## Exercise: comparing distance to the site's neighbours, change in volume per atom and substitution energy across phosphorus-doped crystals

Let us work through a set of 19 phosphorus-doped crystals. Their distance to the site's neighbours, change in volume per atom and substitution energy were calculated with MACE at the MACE-MPA-0+D3(BJ) level and are listed below.

```
crystal,crystal structure,defect,mean distance to neighbours (Å),change in volume (%),substitution energy (eV)
Sb4Te5Se,P2/m,"P-doped, cell of 40 atoms",2.909,-1.1,1.31
Sb2TeSe,P3m1,"P-doped, cell of 36 atoms",2.632,-1.0,0.69
ZrTiS4,P-3m1,"P-doped, cell of 24 atoms",2.583,-1.4,2.36
W2SeS3,P3m1,"P-doped, cell of 24 atoms",2.428,-1.3,0.79
MoTeSe,P-6m2,"P-doped, cell of 24 atoms",2.419,-0.9,1.17
Mo2TeSe2S,P3m1,"P-doped, cell of 36 atoms",2.419,-1.6,-0.06
Mo4Te3S5,P3m1,"P-doped, cell of 48 atoms",2.415,-0.2,1.52
WMoSe4,Pmma,"P-doped, cell of 24 atoms",2.415,-1.2,1.15
WMoSe2S2,P3m1,"P-doped, cell of 24 atoms",2.414,-1.8,1.04
RbLaTiO4,I4mm,"P-doped, cell of 35 atoms",2.412,1.0,6.00
MoTeS,P-3m1,"P-doped, −0.8% biaxial strain in the (0001) plane, cell of 24 atoms",2.402,-1.4,1.25
GeTe2O6,P2_1/c,"P-doped, cell of 36 atoms",2.387,1.9,4.85
GaInTe2,P-6m2,"P-doped, cell of 32 atoms",2.381,-1.1,0.66
VAg3Se3S,R3m,"P-doped, cell of 32 atoms",2.348,0.2,1.37
CdCu2GeSe4,I-42m,"P-doped, cell of 32 atoms",2.293,-1.2,0.69
Zn6TeSe3S2,P3m1,"P-doped, cell of 36 atoms",2.292,-0.9,1.24
SiS2,Ibam,"P-doped, cell of 36 atoms",2.185,0.5,1.82
Ti4Bi2O11,C2/m,"P-doped, cell of 34 atoms",2.148,3.2,6.80
SiC,R3m,"P-doped, −1% biaxial strain in the (111) plane, cell of 32 atoms",1.817,-0.2,1.20
```

In most rows, the change in volume per atom is larger when the substitution energy is higher. This is a tendency rather than a strict rule. An exception appears with P-doped ZrTiS4 and P-doped MoTeSe. Although P-doped ZrTiS4 has the higher substitution energy (2.36 eV against 1.17 eV), its change in volume per atom of -1.4 % is smaller than the -0.9 % of P-doped MoTeSe. The change in volume per atom ranges from -1.8 % for P-doped WMoSe2S2 up to 3.2 % for P-doped Ti4Bi2O11. All defects here are neutral. Their energies refer to atoms exchanged with the pure elements.